Listed here are 10 crystals that contain magnesium together with their density, band gap and density of states near the Fermi level. All values were obtained from rev-vdW-DF2 calculations carried out in CP2K.

| crystal | structure | density (g/cm³) | band gap (eV) | DOS within 0.2 eV of the Fermi level (states/eV per atom) |
|---|---|---|---|---|
| Li4Mg | C2/m | 0.843 | 0.000 | 0.5 |
| LuMg3 | Cu3Au type | 4.226 | 0.000 | 0.8 |
| MgSnTeSe | P-6m2 | 3.925 | 0.000 | 0.6 |
| Mg3Zn | Cu3Au type | 2.780 | 0.000 | 0.4 |
| LiMgPd2 | Heusler | 6.863 | 0.000 | 0.2 |
| MgPd3 | Cu3Au type | 9.183 | 0.000 | 1.0 |
| Mg2ZnAg | Heusler | 5.049 | 0.000 | 0.3 |
| LiMgBi | P4/nmm | 5.604 | 0.000 | 0.2 |
| MgB2 | P6/mmm | 2.621 | 0.000 | 0.2 |
| MgN2 | I4/mmm | 2.860 | 0.000 | 0.5 |

Values of the density extend from 9.183 g/cm³ in the case of MgPd3 to 0.843 g/cm³ in the case of Li4Mg. Within this set, the density of states near the Fermi level does not follow the density in any recognizable way.